**Calculated lattice parameter a, minimum direct gap and formation energy of crystals of space group R-3 that contain oxygen**

Calculations with WC in SIESTA give the lattice parameter a, minimum direct gap and formation energy of the 10 crystals of space group R-3 that contain oxygen listed below. Calculations of this kind do not show whether all of these crystals can be made. Some of them exist only on paper.

```
crystal	a (Å)	minimum direct gap (eV)	formation energy (eV/atom)
ScAlO3	5.05	4.6	-3.406
BaTiB2O6	5.05	2.6	-2.942
HfZnO3	5.33	4.3	-2.756
Na2TaNbO6	5.51	2.2	-2.726
LiNbO3	5.21	3.8	-2.684
BaSnB2O6	5.04	3.9	-2.442
AlInO3	5.15	2.6	-2.427
TaNbH2O6	4.65	2.6	-2.136
TaNbAg2O6	5.50	1.5	-2.048
AlCuC2O6	4.59	1.3	-1.683
```

ScAlO3 has the largest minimum direct gap in the table, 4.6 eV, and AlCuC2O6 has the smallest, at 1.3 eV. In general, the minimum direct gap is smaller where the formation energy is higher, though not in every case.

BaSnB2O6 and BaTiB2O6 go against the tendency. With -2.442 eV/atom against -2.942 eV/atom, the formation energy of BaSnB2O6 is higher, while its minimum direct gap, 3.9 eV, is larger than that of BaTiB2O6, 2.6 eV. For the minimum direct gap, the mean is 2.1 eV over the 3 crystals that contain tantalum and 3.3 eV over all others. The formation energy hardly separates HfZnO3 from Na2TaNbO6 (-2.756 eV/atom against -2.726 eV/atom). Their minimum direct gaps, 4.3 eV and 2.2 eV, differ clearly.